Here are 6 crystals that contain germanium. The formation energy and bulk modulus in each row come from r2SCAN+D3(BJ)-ATM calculations run in the unnamed code.

| crystal | formation energy (eV/atom) | bulk modulus (GPa) |
|---|---|---|
| SiGeO4 (P-42_1m) | -2.3740 | 285.2 |
| SiGeSn2O8 (Imm2) | -2.0574 | 229.3 |
| HfSiGeSnO8 (Imm2) | -2.4954 | 233.0 |
| GeSeS (P3m1) | -0.2371 | 37.4 |
| LaTaGe2O8 (I-4m2) | -2.5068 | 189.3 |
| LaTaSiGeO8 (I-4m2) | -2.8190 | 201.9 |

No clear link between the formation energy and the bulk modulus shows up in these rows. The bulk modulus ranges from 37.4 GPa for GeSeS up to 285.2 GPa for SiGeO4.